## Crystals that contain sulfur compared by effective hole mass, effective electron mass and minimum direct gap

For 12 crystals that contain sulfur the table gives effective hole mass, effective electron mass and minimum direct gap. The numbers were calculated with rSCAN, run in GPAW. We used structures already relaxed with r2SCAN and did not relax them again. Mean atomic mass is read off the composition, so it is not a result of the runs.

| crystal | structure | hole mass (mₑ) | mean atomic mass (u) | electron mass (mₑ) | minimum direct gap (eV) |
|---|---|---|---|---|---|
| BeAl2P2S | P-6m2 | 0.42 | 26.16 | 0.4 | 1.33 |
| ZnCuAgSiS4 | I-4 | 0.58 | 49.14 | 0.2 | 1.51 |
| Lu2BeP2S | P-6m2 | 0.43 | 75.49 | 0.6 | 1.74 |
| BeIn2P2S | P-6m2 | 0.37 | 55.44 | 0.4 | 0.77 |
| Zn6TeSe3S2 | Pm | 0.34 | 68.41 | 0.1 | 1.45 |
| Ag3SI | R3 | 1.18 | 96.51 | 0.2 | 1.39 |
| Ag3SCl | R3 | 2.11 | 78.22 | 0.2 | 1.23 |
| Sc2BeP2S | P-6m2 | 0.43 | 32.16 | 0.6 | 1.45 |
| ZnCuAgGeS4 | I-4 | 0.37 | 54.71 | 0.2 | 0.70 |
| TiZnCuAgS4 | I-4 | 1.89 | 51.61 | 1.4 | 1.14 |
| NbCu3Te2S2 | Cmm2 | 0.46 | 75.36 | 1.0 | 1.61 |
| Mg2ZnCdS4 | Cm | 0.53 | 44.33 | 0.2 | 2.61 |

Sorting by minimum direct gap does not put the effective hole mass in any recognisable order. The largest minimum direct gap belongs to Mg2ZnCdS4, at 2.61 eV, and the smallest minimum direct gap to ZnCuAgGeS4, at 0.70 eV.